The table below lists the electron–phonon coupling constant, elastic constant C11 and minimum optical phonon frequency of 10 crystals that contain carbon, as calculated with PBEsol in the unnamed code.

```
crystal            electron–phonon coupling λ  C11 (GPa)  min. optical phonon at Γ (cm⁻¹)
Ti3MoC4 (I4/mmm)                        0.588     647.57                              233
HfTa3C4 (I4/mmm)                        0.648     712.39                              118
HfTa3C4 (P4/mmm)                        0.726     594.65                              115
Ta2Nb2CN (P3m1)                         0.437     458.42                               74
TaMo2CN2 (P3m1)                         0.579     642.36                              148
HfTi2C2N (P-3m1)                        0.361     529.18                              165
NbAlC (R3m)                             0.251     404.25                              266
TiTaNbC3 (I4mm)                         0.569     597.08                              166
MgTi4InC2 (P-6m2)                       0.186     267.26                               64
TiNbCN (I4_1md)                         0.637     678.00                              208
```

No crystal in the table exceeds HfTa3C4 (P4/mmm) in electron–phonon coupling constant, which reaches 0.726 there, and none falls below MgTi4InC2, at 0.186. There is a tendency for electron–phonon coupling constant and elastic constant C11 to go together: a larger electron–phonon coupling constant generally comes with a higher elastic constant C11. Not every pair fits, however. For HfTa3C4 (P4/mmm) and Ti3MoC4 the electron–phonon coupling constant is 0.726 and 0.588, and the elastic constant C11 is 594.65 GPa and 647.57 GPa, so the larger electron–phonon coupling constant here goes with the lower elastic constant C11. The 5 crystals that contain tantalum have a mean electron–phonon coupling constant of 0.592, the others one of 0.405.